# Record of density of states near the Fermi level and volume per atom for crystals that contain tellurium

Calculated values of density of states near the Fermi level and volume per atom for 6 crystals that contain tellurium are given below. All runs used PBE+D3(BJ) in VASP 6.6.1.

| crystal | DOS within 0.2 eV of the Fermi level (states/eV per atom) | volume per atom (Å³) |
|---|---|---|
| Mg2BiTe2 (P6_3/mmc) | 0.80 | 28.277 |
| Al2Te3 (P-3m1) | 0.34 | 26.610 |
| GaSbTeSe2 (R3m) | 0.16 | 25.126 |
| Ga2TeSe2 (R-3m) | 0.29 | 23.123 |
| ZrNbTeS3 (P3m1) | 0.79 | 21.163 |
| TiNbTeS3 (P3m1) | 0.74 | 19.999 |

- Comparing the density of states near the Fermi level with the volume per atom gave no clear pattern for this set.
- The volume per atom of Mg2BiTe2 (28.277 Å³) differed clearly from that of ZrNbTeS3 (21.163 Å³), even though their density of states near the Fermi level was nearly equal (0.80 states/eV per atom and 0.79 states/eV per atom).
- Of the crystals in the table, Mg2BiTe2 had the largest volume per atom (28.277 Å³) and TiNbTeS3 the smallest volume per atom (19.999 Å³).